Crystals that contain zirconium: formation energy, volume per atom and density

The table lists formation energy, volume per atom and density for 7 crystals that contain zirconium, all calculated with r2SCAN in VASP.

```
crystal           formation energy (eV/atom)  volume per atom (Å³)  density (g/cm³)
ZrHfSe2S2 (C2)                         -1.35                 32.30             4.21
Zr2Ag (I4/mmm)                         -0.11                 21.29             7.55
ZrSiO4 (P2)                            -3.22                 18.82             2.70
ZrTaInC (P-6m2)                        -0.68                 16.76             9.88
ZrTaW2Si8 (C222)                       -0.30                 14.56             8.22
ZrTa4N5 (P-6m2)                        -1.38                 11.08            13.27
ZrW4N5 (I4/m)                          -0.38                 10.78            13.81
```

The largest volume per atom in the table belongs to ZrHfSe2S2 (32.30 Å³), the smallest volume per atom to ZrW4N5 (10.78 Å³). Crystals with a larger volume per atom tend to have a lower density, though not in every case.

Compared with ZrSiO4, ZrHfSe2S2 has a larger volume per atom, 32.30 Å³ against 18.82 Å³, and nevertheless a higher density, 4.21 g/cm³ against 2.70 g/cm³. Density of ZrHfSe2S2 exceeds that of ZrSiO4 even with a larger volume per atom, because its atoms weigh more on average, 82 u compared with 31 u.